Below are 13 crystals that contain germanium with their bulk modulus, elastic constant C11 and elastic constant C44. Every value comes from a PET-OMat-S calculation in UPET.

| crystal | bulk modulus (GPa) | C11 (GPa) | C44 (GPa) |
|---|---|---|---|
| MgGeN2 (R-3m) | 189.0 | 427 | 116.2 |
| Hf4Ti2SiGeO16 (P-4m2) | 203.2 | 352 | 52.3 |
| Ti4Co7Si3Ge3 (R3m) | 177.3 | 327 | 100.4 |
| La2NiGeO6 (P4/mmm) | 166.8 | 307 | 59.7 |
| HfPtGe (half-Heusler) | 149.3 | 204 | 71.7 |
| YbNi2SiGe (I4mm) | 129.9 | 198 | 64.1 |
| ZrNiGe2 (P4/nmm) | 115.0 | 180 | 82.3 |
| NiSiGe (half-Heusler) | 131.2 | 175 | 28.3 |
| CoPdSi2Ge2 (R-3m) | 118.0 | 174 | 45.6 |
| BeGeAsP (R3m) | 71.9 | 139 | 47.7 |
| MgGeSeS (R3m) | 54.7 | 103 | 28.2 |
| Ge2Sn3C (I-4m2) | 57.9 | 102 | 41.3 |
| Si2GeSn2Pb (P3m1) | 45.8 | 87 | 25.1 |

Crystals with a higher elastic constant C11 mostly have a higher bulk modulus as well. The tendency does not hold for MgGeN2 and Hf4Ti2SiGeO16. The elastic constant C11 of MgGeN2 is higher (427 GPa against 352 GPa), but its bulk modulus is lower (189.0 GPa against 203.2 GPa). Whether every crystal here can actually be made is not answered by these calculations. Some are known only on paper.